Crystals of four elements compared by degrees of spin polarisation near the Fermi level

For 12 crystals of four elements we tabulate the degrees of spin polarisation near the Fermi level. These are computed results, obtained with PBE using SIESTA. We include the mean atomic mass for comparison, but it is derived from the formula rather than from the calculations.

```
crystal      structure  degree of spin polarisation (%)  mean atomic mass (u)
SrCaFe2Bi4        P4mm                               47                134.41
Fe2Co2Au3Pt       P4mm                               52                126.94
FeNiPtW           P4mm                               36                123.36
MnFeCo3Pt3        P4mm                               48                109.10
Mn2CoAuSb2         R3m                               69                101.55
MnTl2CoBr6       P-3m1                               72                100.21
Ba2VAlSe6       P4/mmm                               52                 82.64
Ti4CrFe2Ir         R3m                               40                 68.42
Mn3Cd2Ni3C2       P4mm                                8                 58.97
CaRu2PbO6        I-42m                               39                 54.54
Fe3Ni3AsP2          Pm                               60                 53.39
Sr2NbVO6        P4/mmm                               50                 41.51
```

Sorting the crystals by degree of spin polarisation near the Fermi level does not bring any clear order to the mean atomic mass.